### Crystals that contain vanadium: elastic constant C12, density and elastic constant C13

Each row of the table is one of 11 crystals that contain vanadium, and the columns give its elastic constant C12, density and elastic constant C13. The numbers were calculated in UPET 0.3.1 with PET-MAD-S 1.6.

```
crystal	C12 (GPa)	density (g/cm³)	C13 (GPa)
VWPC (R3m)	178.1	9.6	177.2
V3Pd2 (I4/mmm)	138.5	8.7	140.3
V3WC4 (P-3m1)	48.3	8.4	135.7
V3WP4 (P-3m1)	92.5	7.1	143.6
K2TaVO6 (P4/mmm)	83.3	5.7	78.9
Ti2VC2N (I4mm)	184.0	5.3	108.1
Ti3V3Al2C4 (P-3m1)	60.3	4.7	86.2
Ti2VAlO8 (I-4)	176.1	4.5	104.4
V2Se5 (I4/mmm)	92.2	3.5	20.6
LiVS3 (R3c)	26.4	2.9	24.0
Na2VNO6 (R32)	27.2	2.6	13.6
```

Of the crystals listed, VWPC has the highest density (9.6 g/cm³) and Na2VNO6 the lowest (2.6 g/cm³). Across the table, a higher elastic constant C13 tends to go with a higher density. Ti2VAlO8 and K2TaVO6 go against this tendency. Ti2VAlO8 has the higher elastic constant C13 of the two (104.4 GPa against 78.9 GPa), yet its density (4.5 g/cm³) is lower than that of K2TaVO6 (5.7 g/cm³). On average, the density is 8.4 g/cm³ for the 3 crystals that contain tungsten, and 4.7 g/cm³ for the rest.

Not every crystal here is known to be makeable. These calculations cannot show that, and some of the entries exist only on paper.